The table that follows gives calculated values of density of states near the Fermi level, Fermi velocity and volume per atom for 7 crystals of space group P3m1. All calculations were run in VASP 6.6.1 with PBE.

```
crystal,DOS within 0.2 eV of the Fermi level (states/eV per atom),mean Fermi velocity (×10⁵ m/s),volume per atom (Å³)
In2NiSn,0.5,6.898,22.864
TiVSnC,0.9,1.858,17.347
NiRhBiAs,0.7,5.038,18.206
Cu2BrN,1.0,2.102,16.680
InAg2Au,0.2,11.063,19.444
MgGeAs2,0.3,2.557,26.155
AlFePN,0.7,2.738,14.946
```

Where the volume per atom is larger, the density of states near the Fermi level is usually lower. Counter to this trend, the volume per atom of TiVSnC (17.347 Å³) is larger than that of AlFePN (14.946 Å³), and yet the density of states near the Fermi level of TiVSnC (0.9 states/eV per atom) is higher than that of AlFePN (0.7 states/eV per atom). The volume per atom ranges from 14.946 Å³ for AlFePN to 26.155 Å³ for MgGeAs2.